### Calculated band gap, volume per atom and density for crystals of space group P3m1 that contain oxygen

The table holds calculated band gap, volume per atom and density. It covers 13 crystals of space group P3m1 that contain oxygen. The calculations used r2SCAN in GPAW 26.7.0. The mean atomic mass is not a calculated result. It follows from the formula.

```
crystal      band gap (eV)  volume per atom (Å³)  density (g/cm³)  mean atomic mass (u)
LaYO3                4.476                15.009             6.10                 55.16
ZrHfTiPb3O9          3.162                13.801             8.69                 72.21
LaScO3               3.974                13.912             5.53                 46.37
La5LuO9              4.109                15.863             7.07                 67.57
MgSn2O3              1.490                18.709             4.58                 51.62
ReWMoO9              0.000                13.465             6.27                 50.83
ZrHfTiO6             2.288                10.331             7.39                 45.95
MgZnO2               2.314                11.809             4.28                 30.42
MgCd3Cu2O6           0.000                13.516             5.99                 48.72
AlAuO2               0.000                12.899             8.24                 63.99
LiGaO2               1.111                11.006             4.10                 27.17
YAlO3                3.525                12.212             4.46                 32.78
Zn2CdHg3O6           0.000                15.206             8.56                 78.41
```

In this table the band gap and the volume per atom show no clear relation.